Worked example: maximum zone-centre phonon frequency without LO shift and elastic constant C44 of crystals of the CsCl type

The table below lists the maximum zone-centre phonon frequency without LO shift and elastic constant C44 of 12 crystals of the CsCl type, all calculated with r2SCAN in GPAW.

```
crystal	max. phonon at Γ, no LO shift (cm⁻¹)	C44 (GPa)
SrHg	88.35	20
LaAg	96.07	23
LiHg	261.39	29
LiMg	334.18	30
LiAu	329.64	42
ZnAu	136.63	52
ZnAg	156.57	63
GaIr	177.00	66
ZrRu	186.92	68
ZrZn	176.88	77
VRu	55.55	101
WMo	184.04	128
```

Sorting the crystals by maximum zone-centre phonon frequency without LO shift does not bring any order into the elastic constant C44. With a maximum zone-centre phonon frequency without LO shift of 186.92 cm⁻¹ and 184.04 cm⁻¹, ZrRu and WMo are almost alike in this respect. Their elastic constant C44 is not: 68 GPa against 128 GPa.